# Shear modulus, mean nearest-neighbour distance and minimum optical phonon frequency of crystals of space group P-1

What follows are the calculated shear modulus, mean nearest-neighbour distance and minimum optical phonon frequency of 12 crystals of space group P-1. The method was rVV10, and the program was the unnamed code.

\begin{tabular}{lrrr}
\hline
crystal & shear modulus (GPa) & mean nearest-neighbour distance (Å) & min. optical phonon at Γ (cm⁻¹) \\
\hline
CoCuH4O4 & 25.41 & 1.1880 & -93 \\
Te2H16C11 & 5.16 & 1.2109 & 22 \\
TeH2C6S2I2 & 6.32 & 1.5307 & 22 \\
SnAs2H22C16Br6F2 & 3.92 & 1.3962 & 27 \\
H3Se2C4NO & 5.81 & 1.3339 & 32 \\
In2SiS3 & 7.19 & 2.4001 & 34 \\
H16Se2C11 & 4.37 & 1.1965 & 34 \\
PH2C8OF3 & 6.25 & 1.3200 & 34 \\
H2SeC6S2I2 & 8.95 & 1.5092 & 39 \\
PH13C16O2 & 5.65 & 1.1947 & 43 \\
H7C14BrN2 & 5.62 & 1.2164 & 47 \\
VCuH4O4 & 12.02 & 1.1784 & 94 \\
\hline
\end{tabular}

In2SiS3 has the largest mean nearest-neighbour distance in the table. The smallest belongs to VCuH4O4. Knowing the mean nearest-neighbour distance of a crystal here says little about its minimum optical phonon frequency. CoCuH4O4 and VCuH4O4 have nearly the same mean nearest-neighbour distance, 1.1880 Å and 1.1784 Å. Their minimum optical phonon frequency differs clearly, −93 cm⁻¹ against 94 cm⁻¹.

Imaginary phonon frequencies appear in the table as negative numbers. Their presence means the structure cannot stay stable in this form. Whether all of these crystals can be made is a question these calculations leave open. Some exist only on paper.